# A table of point defects in crystals that contain zinc: change in volume per atom, maximum atomic spin moment and distance to the site's neighbours

The table brings together 11 point defects in crystals that contain zinc and their change in volume per atom, maximum atomic spin moment and distance to the site's neighbours, every figure the result of a calculation with r2SCAN, run in the unnamed code.

```
crystal,crystal structure,defect,change in volume (%),max. spin moment of an atom (μB),mean distance to neighbours (Å)
ZnTe,zinc blende,"P-doped, cell of 32 atoms",1.32,0.44,2.795
ZnAg2GeTe4,I-4,"V-doped, cell of 32 atoms",-0.31,1.72,2.593
Cu2ZnSnSe4,I-4,"W-doped, cell of 40 atoms",-0.98,1.25,2.440
ZnGa2S4,P-42m,"P-doped, cell of 28 atoms",0.79,0.46,2.324
ZnS,zinc blende,"Ni-doped, cell of 32 atoms",-0.67,1.35,2.271
Mg2Zn3O5,R-3m,"Ag-doped, cell of 40 atoms",1.84,0.37,2.251
ZnSiO3,R-3,"In-doped, cell of 40 atoms",3.76,0.10,2.101
ZnO,zinc blende,"Mn-doped, cell of 54 atoms",0.42,4.15,2.029
ZnF2,Pbcn,12.5% Cu,-0.15,0.79,2.028
ZnAlInSe4,I-4,"N-doped, cell of 35 atoms",-2.28,0.59,2.018
MgZnO2,P3m1,2.78% N,0.18,0.56,1.999
```

Of all the crystals here, In-doped ZnSiO3 has the largest change in volume per atom, at 3.76 %, and N-doped ZnAlInSe4 the smallest change in volume per atom, at -2.28 %. The maximum atomic spin moment and the change in volume per atom pull in opposite directions for most of these crystals, a larger maximum atomic spin moment generally coming with a smaller change in volume per atom. One pair that breaks the pattern is Mn-doped ZnO and N-doped ZnAlInSe4. Although Mn-doped ZnO has a larger maximum atomic spin moment (4.15 μB, compared with 0.59 μB for N-doped ZnAlInSe4), its change in volume per atom is larger (0.42 %, compared with -2.28 %). If the table is split in two, the 4 crystals that contain oxygen average 1.55 % in change in volume per atom, while the remaining ones average -0.33 %.